## Crystals that contain aluminium: calculated effective hole mass, effective electron mass and minimum direct gap

For 8 crystals that contain aluminium, the effective hole mass, effective electron mass and minimum direct gap were calculated with vdW-DF2 using SIESTA, and the results are given below. The crystal structures were relaxed beforehand with a different method, PBEsol. The mean atomic mass requires no calculation beyond the formula itself.

| crystal | structure | hole mass (mₑ) | electron mass (mₑ) | mean atomic mass (u) | minimum direct gap (eV) |
|---|---|---|---|---|---|
| Al2Ga2InP5 | R3m | 0.3 | 0.143 | 46 | 1.235 |
| Sc4AlInN6 | Cm | 0.8 | 0.500 | 34 | 1.240 |
| ScAlN2 | P3m1 | 0.5 | 0.431 | 25 | 1.820 |
| Al2Ga2SnO8 | C2/m | 3.1 | 0.331 | 34 | 2.811 |
| GaAlN2 | P3m1 | 0.7 | 0.253 | 31 | 2.965 |
| ScAl2N3 | P3m1 | 2.0 | 0.821 | 23 | 3.022 |
| AlBiO3 | R3c | 1.5 | 0.424 | 57 | 3.163 |
| AlGaO3 | C2/m | 4.2 | 0.330 | 29 | 3.670 |

The largest minimum direct gap in the table belongs to AlGaO3 (3.670 eV), the smallest to Al2Ga2InP5 (1.235 eV). The minimum direct gap generally follows the effective hole mass: a larger effective hole mass mostly comes with a larger minimum direct gap.

Al2Ga2SnO8 has a larger effective hole mass than AlBiO3 (3.1 mₑ against 1.5 mₑ), yet its minimum direct gap is smaller: 2.811 eV against 3.163 eV. For the 3 crystals that contain oxygen, the mean minimum direct gap comes to 3.215 eV. The remaining crystals average 2.056 eV. Some of these crystals exist only on paper, and calculations of this kind do not establish whether all of them can be made.